### Maximum atomic spin moment and gap between filled and empty levels of point defects in crystals that contain magnesium

Below, the table shows the maximum atomic spin moment and gap between filled and empty levels of 12 point defects in crystals that contain magnesium, as we calculate them with HSE06 in VASP 6.6.1. We first relax all structures with r2SCAN and then carry out the calculations on them.

| crystal | crystal structure | defect | max. spin moment of an atom (μB) | gap between filled and empty levels (eV) |
|---|---|---|---|---|
| MgMnO2 | C2/m | Cr-doped, cell of 32 atoms | 4.533 | 1.7 |
| MgSnO3 | R-3 | Cu-doped, cell of 40 atoms | 0.806 | 3.2 |
| KNaMg2F6 | P4/mmm | 8.33% O | 0.771 | 0.0 |
| Mg3CdF8 | P2/m | Mg vacancy (site 2 of 2), cell of 23 atoms | 0.539 | 0.6 |
| MgRhF6 | R-3 | Sb-doped, cell of 32 atoms | 0.507 | 0.1 |
| MgTiO3 | R-3 | 25% Nb | 0.488 | 0.4 |
| MgH2 | rutile | Cu-doped, cell of 48 atoms | 0.484 | 1.6 |
| MgIn2O4 | spinel | Mg vacancy, cell of 27 atoms | 0.442 | 1.4 |
| MgSiO3 | R-3 | Sb-doped, cell of 40 atoms | 0.369 | 1.6 |
| Mg3Zn5S8 | Pm | Zn vacancy (site 5 of 5), cell of 31 atoms | 0.359 | 0.3 |
| MgBe4Se4S | Imm2 | Sb-doped, cell of 50 atoms | 0.324 | 1.4 |
| MgO | rock salt | H interstitial, cell of 33 atoms | 0.308 | 2.8 |

We find no clear connection between the gap between filled and empty levels and the maximum atomic spin moment of these crystals. The gap between filled and empty levels ranges from 0.0 eV for KNaMg2F6 with 8.33% O up to 3.2 eV for Cu-doped MgSnO3. Taking the 3 crystals that contain fluorine as one group, we obtain a mean gap between filled and empty levels of 0.2 eV. The other crystals give 1.6 eV.